## Table of elastic constant C12, transverse speed of sound and lattice parameter a for crystals of space group P2_13 that contain selenium

The table below gives the elastic constant C12, transverse speed of sound and lattice parameter a of 7 crystals of space group P2_13 that contain selenium, as calculated with PBEsol in VASP 6.6.1.

\begin{tabular}{lrrr}
\hline
crystal & C12 (GPa) & transverse speed of sound (km/s) & a (Å) \\
\hline
PtBiSe & 78.9 & 1.735 & 6.447 \\
IrAsSe & 82.0 & 3.111 & 5.944 \\
PdAsSe & 77.8 & 2.320 & 6.080 \\
NiAsSe & 67.0 & 2.938 & 5.781 \\
NiBiSe & 63.2 & 2.152 & 6.150 \\
IrSbSe & 77.2 & 2.819 & 6.186 \\
PdBiSe & 69.8 & 1.773 & 6.425 \\
\hline
\end{tabular}

The elastic constant C12 ranges from 63.2 GPa for NiBiSe to 82.0 GPa for IrAsSe. The values of the transverse speed of sound and those of the elastic constant C12 vary independently of one another, as far as this table shows. A steady rise in the elastic constant C12 is seen as one element moves down its group: NiBiSe 63.2 GPa, PdBiSe 69.8 GPa, PtBiSe 78.9 GPa.